Minimum direct gap, ionisation energy and electron affinity for films that contain phosphorus

For 10 films that contain phosphorus, CP2K calculations at the PBEsol level give the minimum direct gap, ionisation energy and electron affinity shown below.

| crystal | crystal structure | film | minimum direct gap (eV) | ionisation energy (eV) | electron affinity (eV) |
|---|---|---|---|---|---|
| Al2GaIn2P5(11-20) | R3m | 4.0 Å | 2.1 | 5.77 | 3.81 |
| InP(110) | zinc blende | 4.2 Å | 1.9 | 5.58 | 3.83 |
| GaInAsP(11-20) | – | 8 Å, As at the surface | 1.4 | 5.21 | 3.83 |
| AlIn2As2P(010) | Imm2 | 12.5 Å | 1.0 | 4.99 | 4.00 |
| In2B2P3N(11-20) | – | 7 Å, N at the surface | 0.5 | 4.58 | 4.12 |
| B2PN(11-20) | R3m | 5.8 Å | 1.1 | 5.47 | 4.38 |
| InBP2(11-20) | – | 7 Å, P at the surface | 0.7 | 5.03 | 4.49 |
| AlInSbP(11-20) | P3m1 | 6.4 Å | 0.6 | 5.00 | 4.75 |
| AlB2AsP2(11-20) | P3m1 | 6.7 Å | 0.5 | 5.08 | 4.83 |
| Al5AsP4(100) | I-4 | 8.7 Å | 0.8 | 5.42 | 4.90 |

Of all entries, Al5AsP4(100) has the largest electron affinity (4.90 eV) and Al2GaIn2P5(11-20) the smallest (3.81 eV). The minimum direct gap is mostly smaller where the electron affinity is larger.

Against this tendency, the electron affinity of Al5AsP4(100) exceeds that of In2B2P3N(11-20) (4.90 eV against 4.12 eV), while its minimum direct gap is larger: 0.8 eV against 0.5 eV. Mean electron affinity: 4.12 eV for the 7 crystals that contain indium, 4.70 eV for the rest.